### Calculated values of band gaps: crystals of space group Fd-3m

This entry collects band gaps for 7 crystals of space group Fd-3m. The values come from PBE0 calculations carried out in the unnamed plane-wave code. All structures used here had previously been relaxed with PBEsol. The mean atomic mass column is derived from the formula, not from the calculations.

```
crystal   band gap (eV)  mean atomic mass (u)
ScGaN2            3.272                  35.7
Lu2Zr2O7          4.553                  58.6
Lu2Hf2O7          4.900                  74.4
Lu2Ti2O7          5.069                  50.7
Lu2Sn2O7          5.091                  63.6
Lu2Ge2O7          5.983                  55.2
La2Zr2O7          6.291                  52.0
```

The mean atomic mass and the band gap do not appear to be related in any consistent way here. The band gap ranges from 3.272 eV for ScGaN2 to 6.291 eV for La2Zr2O7. For Lu2Ti2O7 5.069 eV, Lu2Zr2O7 4.553 eV, Lu2Hf2O7 4.900 eV, which differ only in one element taken from successive rows of the same group, the band gap does not vary monotonically.